# Crystals that contain oxygen: band gaps

The table holds band gaps for 11 crystals that contain oxygen. The values come from HSE06 calculations run in VASP. Structures had been relaxed with PBE before these calculations. The mean atomic mass is not a calculated result. It follows from the formula.

| crystal | structure | band gap (eV) | mean atomic mass (u) |
|---|---|---|---|
| CdO | zinc blende | 0.986 | 64.2 |
| RbTaO3 | R3m | 3.854 | 62.9 |
| HgSbAsO6 | P312 | 1.892 | 54.8 |
| ZnCdO2 | R3m | 1.358 | 52.4 |
| KSbO3 | R-3 | 4.190 | 41.8 |
| Mg2ScTaO6 | Pmm2 | 3.937 | 37.1 |
| ZrTiO4 | P2/c | 4.276 | 33.8 |
| Li2GaInO4 | C222_1 | 3.870 | 32.8 |
| LiNbO3 | C2/m | 5.136 | 29.6 |
| Mg3ZnO4 | R-3m | 4.867 | 25.3 |
| CO2 | P4_12_12 | 8.858 | 14.7 |

The tendency is clear but not strict: a larger band gap usually means a lower mean atomic mass. An exception: RbTaO3, with band gap 3.854 eV, has a mean atomic mass of 62.9 u, while ZnCdO2, with band gap 1.358 eV, has 52.4 u. So RbTaO3 has the larger band gap, but its mean atomic mass is higher.

The band gap hardly separates RbTaO3 (3.854 eV) from Li2GaInO4 (3.870 eV). Their mean atomic mass does: 62.9 u against 32.8 u. Of all entries, CO2 has the largest band gap, at 8.858 eV, and CdO the smallest, at 0.986 eV.